For 10 crystals of space group Pm we calculated maximum zone-centre phonon frequency without LO shift, Young's modulus and formation energy with MACE-MPA-0, using MACE 0.3.16, and collected the results in the table.

```json
[
  {"crystal": "MnFe2PtB4", "max. phonon at Γ, no LO shift (cm⁻¹)": 617.3, "Young's modulus (GPa)": 224.7, "formation energy (eV/atom)": -0.2307},
  {"crystal": "Si3P2N2", "max. phonon at Γ, no LO shift (cm⁻¹)": 576.8, "Young's modulus (GPa)": 64.0, "formation energy (eV/atom)": -0.3267},
  {"crystal": "MgZn4Cd3O8", "max. phonon at Γ, no LO shift (cm⁻¹)": 529.5, "Young's modulus (GPa)": 78.8, "formation energy (eV/atom)": -1.5294},
  {"crystal": "NbMo2CN2", "max. phonon at Γ, no LO shift (cm⁻¹)": 498.7, "Young's modulus (GPa)": 169.4, "formation energy (eV/atom)": -0.3534},
  {"crystal": "NiPd2PtSi4", "max. phonon at Γ, no LO shift (cm⁻¹)": 373.8, "Young's modulus (GPa)": 172.1, "formation energy (eV/atom)": -0.5600},
  {"crystal": "TaNb3P4", "max. phonon at Γ, no LO shift (cm⁻¹)": 354.4, "Young's modulus (GPa)": 109.0, "formation energy (eV/atom)": -0.4514},
  {"crystal": "Zr3HfSi3Ge", "max. phonon at Γ, no LO shift (cm⁻¹)": 351.6, "Young's modulus (GPa)": 239.5, "formation energy (eV/atom)": -0.8777},
  {"crystal": "Mg8Te3Se2S3", "max. phonon at Γ, no LO shift (cm⁻¹)": 325.2, "Young's modulus (GPa)": 44.9, "formation energy (eV/atom)": -1.1523},
  {"crystal": "TaW5Mo2", "max. phonon at Γ, no LO shift (cm⁻¹)": 234.2, "Young's modulus (GPa)": 355.3, "formation energy (eV/atom)": -0.0527},
  {"crystal": "InCu3Ag2Sn2", "max. phonon at Γ, no LO shift (cm⁻¹)": 173.9, "Young's modulus (GPa)": 30.6, "formation energy (eV/atom)": 0.0734}
]
```

In this table, the formation energy and the maximum zone-centre phonon frequency without LO shift are not related in any clear way. For the maximum zone-centre phonon frequency without LO shift, the two ends of the table are InCu3Ag2Sn2 at 173.9 cm⁻¹ and MnFe2PtB4 at 617.3 cm⁻¹.